## Comparing volume per atom and bulk modulus across crystals that contain molybdenum

The volume per atom and bulk modulus shown below were not measured but calculated, with PET-MAD-S 1.6+D3(BJ) in UPET, for 10 crystals that contain molybdenum. The values of mean atomic mass are not outcomes of the calculations but follow from the formula of each crystal.

```
crystal            volume per atom (Å³)  mean atomic mass (u)  bulk modulus (GPa)
W2MoSi4Ge2 (C2)                    13.6                 80.14                 193
W2MoSi3Ge3 (C2)                    13.9                 85.09                 187
W2MoSiGe5 (C2)                     14.4                 94.98                 183
MoPBr (P6_3mc)                     19.4                 68.94                  54
Mo4Te3S5 (Pm)                      20.7                 77.24                  45
Mo2TeSe3 (Pmc2_1)                  21.9                 92.74                  42
MoSe2 (R3m)                        20.6                 84.63                  42
Mo4Te3Se5 (P3m1)                   22.4                 96.79                  41
MoTeSe (C2/m)                      23.1                100.84                  36
MoTeSe (Pmn2_1)                    24.0                100.84                  34
```

As a rule of thumb for this table, a higher bulk modulus mostly comes with a smaller volume per atom, even if not every pair of crystals follows it. The comparison of Mo4Te3S5 with MoSe2 goes against the trend. Although Mo4Te3S5 has the higher bulk modulus of the two, 45 GPa rather than 42 GPa, its volume per atom is larger: 20.7 Å³ against 20.6 Å³. If we sort the table by bulk modulus, W2MoSi4Ge2 comes out on top with 193 GPa, and MoTeSe (Pmn2_1) sits at the bottom with 34 GPa. Averaged over the 3 crystals that contain germanium, the bulk modulus is 188 GPa. For all the other crystals, the average is 42 GPa. A calculation of this kind does not reveal whether each crystal can be made in practice, and some of the crystals here exist only on paper.